### Computed band gap, effective hole mass and effective electron mass for crystals that contain carbon

For 10 crystals that contain carbon, the table gives the band gap, effective hole mass and effective electron mass as calculated with LDA in CP2K. Structural relaxation was carried out beforehand with PBEsol. The mean atomic mass follows from the formula and is not a calculated result.

```json
[
  {"crystal": "Al2CS (R3m)", "mean atomic mass (u)": 25, "band gap (eV)": 0.815, "hole mass (mₑ)": 0.5, "electron mass (mₑ)": 0.31},
  {"crystal": "Si7SnC8 (Pm)", "mean atomic mass (u)": 26, "band gap (eV)": 1.612, "hole mass (mₑ)": 0.7, "electron mass (mₑ)": 0.34},
  {"crystal": "SiSnC2 (P3m1)", "mean atomic mass (u)": 43, "band gap (eV)": 1.099, "hole mass (mₑ)": 0.5, "electron mass (mₑ)": 0.38},
  {"crystal": "ZrSiC2 (R3m)", "mean atomic mass (u)": 36, "band gap (eV)": 0.924, "hole mass (mₑ)": 0.8, "electron mass (mₑ)": 0.47},
  {"crystal": "Si9GePb2C12 (P3m1)", "mean atomic mass (u)": 37, "band gap (eV)": 1.804, "hole mass (mₑ)": 0.6, "electron mass (mₑ)": 0.54},
  {"crystal": "VGaC2 (R3m)", "mean atomic mass (u)": 36, "band gap (eV)": 0.490, "hole mass (mₑ)": 0.8, "electron mass (mₑ)": 0.56},
  {"crystal": "VGaC2 (P6_3mc)", "mean atomic mass (u)": 36, "band gap (eV)": 0.342, "hole mass (mₑ)": 0.7, "electron mass (mₑ)": 0.65},
  {"crystal": "Si3CO8 (R3m)", "mean atomic mass (u)": 19, "band gap (eV)": 5.174, "hole mass (mₑ)": 1.4, "electron mass (mₑ)": 0.70},
  {"crystal": "SiC3O8 (C2)", "mean atomic mass (u)": 16, "band gap (eV)": 6.473, "hole mass (mₑ)": 1.7, "electron mass (mₑ)": 1.67},
  {"crystal": "CaCO3 (R-3c)", "mean atomic mass (u)": 20, "band gap (eV)": 4.973, "hole mass (mₑ)": 2.3, "electron mass (mₑ)": 1.78}
]
```

Where the effective electron mass is larger, the effective hole mass is mostly larger as well. VGaC2 (P6_3mc) runs against this tendency: its effective electron mass is larger than that of ZrSiC2 (0.65 mₑ vs. 0.47 mₑ), but its effective hole mass is smaller (0.7 mₑ vs. 0.8 mₑ). For the 3 crystals that contain oxygen, the mean effective hole mass is 1.8 mₑ, compared with 0.7 mₑ for the rest.

With LDA, band gaps usually come out smaller than in measurements.